### The band gap, mean nearest-neighbour distance and energy above the bulk of sheets that contain indium

For 8 sheets that contain indium, the band gap, mean nearest-neighbour distance and energy above the bulk were calculated with PBE+D3(BJ) using VASP 6.6.1, and the results are given in the following table.

```
crystal            form  band gap (eV)  mean nearest-neighbour distance (Å)  energy above the bulk (J/m²)
GaInSe3        2 layers            0.0                               2.5090                          0.42
InAgI4         2 layers            0.6                               2.9392                          0.25
In2BrClO2      2 layers            2.1                               2.3097                          0.22
In2SbI         2 layers            0.5                               2.9386                          0.25
ScInSe3        2 layers            0.0                               2.5929                          0.52
InP        single layer            0.0                               2.6788                          0.83
InSbTe2S       2 layers            0.4                               2.8495                          0.38
YInSe2S        3 layers            0.2                               2.7022                          0.39
```

Splitting the table gave a mean band gap of 0.1 eV for the 3 crystals that contain selenium and of 0.7 eV for the others. A smaller band gap was usually found in the crystals whose energy above the bulk was higher.